## Crystals that contain indium compared by minimum direct gap, mean nearest-neighbour distance, formation energy and density

For 13 crystals that contain indium we give the minimum direct gap, mean nearest-neighbour distance, formation energy and density. All values were computed with PBE using GPAW. These results say nothing about whether every crystal listed can actually be made. Some of them exist only on paper.

| crystal | structure | minimum direct gap (eV) | mean nearest-neighbour distance (Å) | formation energy (eV/atom) | density (g/cm³) |
|---|---|---|---|---|---|
| TaInSi2O8 | I-4m2 | 3.850 | 1.73 | −2.42 | 6.1 |
| AlInO3 | R32 | 2.639 | 1.99 | −2.16 | 5.8 |
| YSc2Al2InN6 | C2 | 2.015 | 2.14 | −1.10 | 5.3 |
| Ba2NbInO6 | P4/mmm | 1.442 | 2.20 | −2.53 | 6.5 |
| NaInSe2 | R-3m | 1.150 | 2.86 | −0.81 | 4.9 |
| In2BrCl | P4/mmm | 1.083 | 3.37 | −0.75 | 4.8 |
| AlGaIn2P4 | Pm | 1.070 | 2.44 | −0.37 | 4.0 |
| NbInC2 | P6_3mc | 0.994 | 2.06 | 0.49 | 6.2 |
| LiInTe2 | I4/mcm | 0.603 | 3.00 | −0.49 | 5.3 |
| GaInN2 | R-3m | 0.539 | 2.22 | 0.21 | 7.8 |
| AlIn2SbP2 | I-4m2 | 0.299 | 2.55 | −0.26 | 4.5 |
| Al2Ga2InSb5 | Cm | 0.218 | 2.70 | −0.16 | 4.9 |
| Zn2InCuSe4 | I-42m | 0.199 | 2.48 | −0.57 | 5.3 |

Where the minimum direct gap is larger, the formation energy is mostly lower. NbInC2 and Zn2InCuSe4 go against this: NbInC2 has the larger minimum direct gap (0.994 eV against 0.199 eV), yet its formation energy is higher (0.49 eV/atom against −0.57 eV/atom). The formation energy ranges from −2.53 eV/atom for Ba2NbInO6 to 0.49 eV/atom for NbInC2. The 3 crystals that contain oxygen have a mean formation energy of −2.37 eV/atom. The others average −0.38 eV/atom.